Crystals of space group R3: estimated Vickers hardness, elastic constant C12 and density

Using PET-MAD-S 1.6 in UPET, the estimated Vickers hardness, elastic constant C12 and density were calculated for 9 crystals of space group R3, and these values make up the table below.

| crystal | estimated Vickers hardness (GPa) | C12 (GPa) | density (g/cm³) |
|---|---|---|---|
| Al7As6P | 6 | 43 | 3.5 |
| InB2P3 | 9 | 56 | 4.0 |
| SiGe | 8 | 36 | 4.3 |
| Ga7As3P4 | 7 | 41 | 4.7 |
| Si3Ge3N8 | 20 | 152 | 4.7 |
| Ga7As6P | 6 | 37 | 5.1 |
| Ga2BN3 | 21 | 156 | 5.7 |
| Ge3Sn3N8 | 10 | 93 | 6.2 |
| GeSn6C5 | 10 | 74 | 6.6 |

The estimated Vickers hardness and the elastic constant C12 appear to be linked, since a higher estimated Vickers hardness generally comes with a higher elastic constant C12 in this set. When SiGe and Al7As6P are compared, the tendency is reversed: SiGe has the higher estimated Vickers hardness, 8 GPa against 6 GPa, yet its elastic constant C12 is lower, 36 GPa against 43 GPa. The 3 crystals that contain nitrogen have a mean elastic constant C12 of 134 GPa, compared with 48 GPa for the rest. At 156 GPa, the elastic constant C12 of Ga2BN3 is the highest in the table, whereas SiGe has the lowest elastic constant C12, with 36 GPa.